**Table of outward shift of the neighbours, maximum shift of a host atom and gap between filled and empty levels for point defects in crystals that contain zinc**

This table collects outward shift of the neighbours, maximum shift of a host atom and gap between filled and empty levels for 17 point defects in crystals that contain zinc, all obtained from PBE calculations in VASP.

```
crystal     crystal structure                                                                                      defect  mean outward shift of neighbours (Å)  max. shift of a host atom (Å)  gap between filled and empty levels (eV)
Cu2ZnSnSe4              I-42m                                                         Cu-on-Sn antisite, cell of 32 atoms                                  −0.2                          0.195                                      0.00
Mg3Zn2CdO6                 Pm                                                  Zn vacancy (site 2 of 2), cell of 23 atoms                                   0.2                          0.273                                      0.00
Na2ZnS2                  Ibam                                                         Zn-on-Na antisite, cell of 30 atoms                                   0.0                          0.129                                      0.00
MgZnCdO3                 P3m1                                                                Zn vacancy, cell of 23 atoms                                   0.2                          0.263                                      0.05
Zn2SiGeN4                  Pc                                                   N vacancy (site 2 of 4), cell of 31 atoms                                   0.0                          0.168                                      0.17
YZnAsO                 P4/nmm                                                                 O vacancy, cell of 31 atoms                                   0.0                          0.052                                      0.37
ZnTe                    I-4m2                Te-on-Zn antisite, −1.2% biaxial strain in the (001) plane, cell of 32 atoms                                   0.3                          0.433                                      0.79
ZnCdTeSe                 P3m1                                                                Se vacancy, cell of 35 atoms                                  −0.3                          0.692                                      1.04
MgZn2O3                Cmc2_1                                         O vacancy (next to 3 Mg and 1 Zn), cell of 23 atoms                                   0.0                          0.282                                      1.09
Mg2ZnCdTe4               P3m1                                                         Zn-on-Cd antisite, cell of 32 atoms                                  −0.1                          0.140                                      1.16
Zn2SeS                    R3m                                                          Se-on-S antisite, cell of 28 atoms                                   0.1                          0.092                                      1.37
Mg7ZnO8                  P2/m                                                   O vacancy (site 1 of 4), cell of 31 atoms                                   0.0                          0.016                                      1.38
MgZnO2                 P4/mmm  O vacancy (next to 2 Mg and 4 Zn), +3% biaxial strain in the (001) plane, cell of 31 atoms                                  −0.1                          0.492                                      1.69
MgZn5O6                  P31m                                                   O vacancy (site 2 of 3), cell of 35 atoms                                  −0.2                          0.214                                      1.80
Mg3Zn2O5                 R-3m                                                         Mg-on-Zn antisite, cell of 40 atoms                                   0.0                          0.028                                      2.79
Mg2ZnO3                 P-3m1               Mg-on-Zn antisite, +1.2% biaxial strain in the (0001) plane, cell of 24 atoms                                   0.0                          0.028                                      3.18
ZnBe3O4                  Amm2                                                         Be-on-Zn antisite, cell of 32 atoms                                  −0.2                          0.248                                      3.93
```

The maximum shift of a host atom does not follow the gap between filled and empty levels in any clear way here.